Below, 8 crystals that contain molybdenum are compared by their formation energy, longitudinal speed of sound, elastic constant C13 and elastic constant C44, each calculated with MACE-MPA-0 as implemented in MACE.

| crystal | formation energy (eV/atom) | longitudinal speed of sound (km/s) | C13 (GPa) | C44 (GPa) |
|---|---|---|---|---|
| TiVMoN3 (P3m1) | −0.9933 | 7.60 | 202.2 | 132.6 |
| Hf2Mo2CN3 (P3m1) | −0.6628 | 6.11 | 169.8 | 87.9 |
| NbMoC (P4/nmm) | −0.4083 | 7.33 | 193.5 | 116.8 |
| Ta4CoRuMo2 (R-3m) | −0.2663 | 5.52 | 202.6 | 118.8 |
| IrMo (R-3m) | −0.1011 | 5.52 | 189.4 | 141.5 |
| Co6WMo (P-6m2) | −0.0634 | 6.23 | 155.8 | 109.0 |
| NiMoGe (I4mm) | −0.0102 | 4.78 | 169.1 | 45.7 |
| CoNi2Mo2 (I4mm) | 0.0555 | 5.48 | 174.2 | 104.3 |

Looking down the table, the crystals with a higher elastic constant C44 mostly show a higher elastic constant C13 as well. Not every crystal follows this pattern. Compare IrMo and Ta4CoRuMo2, whose elastic constant C44 values are 141.5 GPa and 118.8 GPa, respectively. Although the elastic constant C44 of IrMo is higher, its elastic constant C13 (189.4 GPa) is lower than that of Ta4CoRuMo2 (202.6 GPa). Of all entries, Ta4CoRuMo2 shows the highest elastic constant C13, 202.6 GPa, and Co6WMo the lowest, 155.8 GPa.